## A look at net spin moment per atom, work function and surface energy across films that contain magnesium

We calculated net spin moment per atom, work function and surface energy for 14 films that contain magnesium with PBEsol, using VASP 6.6.1, and put the results in the table below.

\begin{tabular}{lrrrrr}
\hline
crystal & crystal structure & film & net moment per atom (μB) & work function (eV) & surface energy (J/m²) \\
\hline
MgFeF4(100) & Cmmm & 13.3 Å & 0.67 & 5.50 & 0.5 \\
MgCuO2(100) & Pmn2\_1 & 8.3 Å & 0.05 & 5.20 & 1.1 \\
MgZnCuO3(11-20) & P3m1 & 9.6 Å & 0.13 & 4.97 & 1.1 \\
MgMnGe(100) & P4/nmm & 9.6 Å & 0.74 & 4.31 & 1.5 \\
MgCo3O4(100) & C2/m & 9.5 Å & 1.12 & 4.14 & 1.3 \\
MgMnMo2N4(11-20) & P-3m1 & 4.3 Å & 0.19 & 4.11 & 3.0 \\
MgFeCuMo(110) & P4mm & 7.5 Å & 0.64 & 4.03 & 1.7 \\
MgNiO2(11-20) & R-3m & 8.9 Å & 0.43 & 4.00 & 2.0 \\
MgCo2(10-10) & P6\_3/mmc & 4.1 Å & 0.98 & 3.84 & 1.8 \\
Mg2MnB6(001) & C2/m & 12.3 Å & 0.26 & 3.68 & 2.0 \\
DyMg(110) & CsCl type & 5.3 Å & 2.35 & 3.46 & 0.6 \\
MgFeO2(11-20) & R-3m & 7.4 Å & 1.00 & 3.35 & 1.7 \\
EuMg2Bi2(0001) & P-3m1 & 15.3 Å & 1.40 & 3.14 & 0.6 \\
GdMgGa(10-10) & P-62m & 6.3 Å & 2.53 & 3.08 & 1.3 \\
\hline
\end{tabular}

The range of net spin moment per atom runs from 0.05 μB for MgCuO2(100) up to 2.53 μB for GdMgGa(10-10). Work function and net spin moment per atom mostly pull in opposite directions in this table. It doesn't hold for MgCo3O4(100) compared with Mg2MnB6(001). Its work function is larger (4.14 eV against 3.68 eV), yet its net spin moment per atom, at 1.12 μB, is larger than that of Mg2MnB6(001), at 0.26 μB. Likewise, for MgFeF4(100) and MgMnMo2N4(11-20) the work function is larger for MgFeF4(100) (5.50 eV vs. 4.11 eV), while the net spin moment per atom of MgFeF4(100) is larger, 0.67 μB against 0.19 μB. If you only looked at work function, you'd call EuMg2Bi2(0001) (3.14 eV) and GdMgGa(10-10) (3.08 eV) alike. Their net spin moment per atom of 1.40 μB and 2.53 μB says otherwise. Averaged over the 3 crystals that contain copper, net spin moment per atom comes to 0.27 μB. For all the others it's 1.06 μB.